# Computed defect formation energy and gap between filled and empty levels across hydrogen interstitials in crystals that contain chlorine

Calculations with PBE in VASP provided the defect formation energy and gap between filled and empty levels of 6 hydrogen interstitials in crystals that contain chlorine, which are summarized in the table below.

| crystal | crystal structure | defect | defect formation energy (eV) | gap between filled and empty levels (eV) |
|---|---|---|---|---|
| YClO | P4/nmm | H interstitial, cell of 25 atoms | 3.795 | 0.00 |
| LaCl3 | P6_3/m | H interstitial, cell of 25 atoms | 2.993 | 0.00 |
| PbClF | P4/nmm | H interstitial, cell of 25 atoms | 2.770 | 0.00 |
| LiPdClO6 | P312 | H interstitial, cell of 28 atoms | -1.359 | 0.11 |
| Na3ICl2 | P-3m1 | H interstitial, +2.4% biaxial strain in the (0001) plane, cell of 25 atoms | 2.251 | 1.30 |
| Li2BrCl | P4/mmm | H interstitial, cell of 33 atoms | 2.578 | 2.01 |

The defect formation energy and the gap between filled and empty levels tend to move in opposite directions: a higher defect formation energy usually comes with a smaller gap between filled and empty levels. Against this trend, the H interstitial in Li2BrCl has a higher defect formation energy than the H interstitial in LiPdClO6 (2.578 eV versus -1.359 eV), and still the gap between filled and empty levels of the H interstitial in Li2BrCl is larger: 2.01 eV against 0.11 eV.

Defect energies here refer to neutral defects and to exchange of atoms with the pure elements.